Calculations with PBE in FLEUR MaX-R8.1 were carried out for 7 crystals with the rock-salt structure that contain selenium, and the resulting band gaps are collected below. Structures relaxed previously with r2SCAN were used for these calculations. The mean atomic mass follows directly from the formula of each crystal and is not a calculated result.

```
crystal,band gap (eV),mean atomic mass (u)
SrSe,2.2,83.3
CaSe,2.1,59.5
BaSe,2.0,108.2
PbSe,0.4,143.1
GeSe,0.0,75.8
ZnSe,0.0,72.2
TlSe,0.0,141.7
```

The series CaSe 2.1 eV, SrSe 2.2 eV, BaSe 2.0 eV, in which one element is exchanged down its group, shows the band gap rising at some steps and falling at others. No consistent tendency linking the band gap to the mean atomic mass is observed in the table.